Calculated values (SevenNet-l3i5, SevenNet) of the elastic constant C44, elastic constant C13 and volume per atom are tabulated for 20 crystals of space group R3m.

| crystal | C44 (GPa) | C13 (GPa) | volume per atom (Å³) |
|---|---|---|---|
| TaNbSiC | 113.68 | 153 | 14.083 |
| SiSnC2 | 81.14 | 67 | 13.198 |
| TaVSiC | 74.73 | 180 | 12.643 |
| Al2CO | 60.55 | 90 | 11.746 |
| Ta2Co9Mo | 58.35 | 172 | 11.882 |
| Mg3ScGaO6 | 56.78 | 86 | 11.858 |
| CoIrRu2Si8 | 56.70 | 159 | 14.485 |
| Mg3GaInO6 | 50.31 | 85 | 12.184 |
| TiCrCoNiSb2 | 46.64 | 92 | 17.164 |
| In2CO | 38.12 | 52 | 16.979 |
| Ga5As2P3 | 31.02 | 34 | 21.868 |
| Ga3In2P5 | 31.01 | 33 | 23.045 |
| Al5As3P2 | 30.15 | 42 | 22.286 |
| ZrSiC2 | 27.21 | 88 | 13.907 |
| GaIn4As5 | 20.17 | 32 | 28.503 |
| Si3Ge5Sn2 | 18.87 | 47 | 24.749 |
| Zn4CdTe4Se | 15.51 | 26 | 29.630 |
| CdGeAsP | 14.82 | 27 | 25.664 |
| MgCd3Se2S2 | 13.95 | 33 | 27.232 |
| MgSnAs2 | 10.77 | 28 | 28.549 |

A larger volume per atom tends to go with a lower elastic constant C44, though not in every case. Against the tendency, the elastic constant C44 of TaNbSiC is higher than that of Mg3ScGaO6 (113.68 GPa against 56.78 GPa), although TaNbSiC has the larger volume per atom (14.083 Å³ against 11.858 Å³). The tendency is also not followed by TiCrCoNiSb2 when compared with ZrSiC2. Although a larger volume per atom is recorded for TiCrCoNiSb2 (17.164 Å³, against 13.907 Å³ for ZrSiC2), its elastic constant C44 of 46.64 GPa is higher than that of ZrSiC2, which is 27.21 GPa. Zn4CdTe4Se has the largest volume per atom (29.630 Å³) and Al2CO the smallest volume per atom (11.746 Å³).